**Table of mean nearest-neighbour distance and density of states near the Fermi level for crystals of space group P4/mmm**

The table holds calculated mean nearest-neighbour distance and density of states near the Fermi level. It covers 8 crystals of space group P4/mmm. The calculations used optB86b-vdW in VASP. Unlike the other columns, the mean atomic mass follows from the formula.

```
crystal   mean nearest-neighbour distance (Å)  mean atomic mass (u)  DOS within 0.2 eV of the Fermi level (states/eV per atom)
VWSi2Ge2                                 2.58                    73                                                       0.36
HfGa5Co                                  2.55                    84                                                       0.37
RbWAs2F                                  2.53                    88                                                       0.57
AlNiCu2                                  2.52                    53                                                       0.46
RbWP2F                                   2.49                    70                                                       0.56
MnFeCo6                                  2.45                    58                                                       1.61
TaNbC2                                   2.24                    74                                                       0.34
RbWN2F                                   2.19                    63                                                       0.33
```

No consistent relation between the mean nearest-neighbour distance and the density of states near the Fermi level appears in this set. MnFeCo6 has the highest density of states near the Fermi level in the table, 1.61 states/eV per atom. RbWN2F has the lowest density of states near the Fermi level, 0.33 states/eV per atom.